Below are the gap between filled and empty levels, outward shift of the neighbours and maximum shift of a host atom of 7 point defects in crystals that contain zinc, as calculated using r2SCAN in VASP 6.6.1.

| crystal | crystal structure | defect | gap between filled and empty levels (eV) | mean outward shift of neighbours (Å) | max. shift of a host atom (Å) |
|---|---|---|---|---|---|
| Mg2Zn3O5 | Cm | Mg-on-Zn antisite (site 1 of 3), cell of 30 atoms | 2.3 | 0.0 | 0.018 |
| Zn2TeSe | R3m | Te-on-Se antisite, cell of 28 atoms | 1.2 | 0.1 | 0.151 |
| MgZn2Cd3O6 | P3m1 | Cd-on-Zn antisite (site 1 of 2), cell of 36 atoms | 0.4 | 0.2 | 0.232 |
| ZnCd2SeS2 | P3m1 | Cd vacancy (next to 1 S and 3 Se), cell of 23 atoms | 0.0 | −0.2 | 0.252 |
| BaZnAsF | P4/nmm | Ba vacancy, cell of 31 atoms | 0.0 | 0.3 | 0.255 |
| ZnGeN2 | R3m | Ge vacancy, cell of 27 atoms | 0.0 | 0.3 | 0.431 |
| K4ZnP2 | R-3m | Zn vacancy, cell of 27 atoms | 0.2 | −1.0 | 1.737 |

A larger maximum shift of a host atom tends to go with a smaller gap between filled and empty levels, although not in every case. Compare the Zn vacancy in K4ZnP2 with the Cd vacancy in ZnCd2SeS2: maximum shift of a host atom 1.737 Å against 0.252 Å, gap between filled and empty levels 0.2 eV against 0.0 eV. Here the larger maximum shift of a host atom comes with a larger gap between filled and empty levels, contrary to the tendency.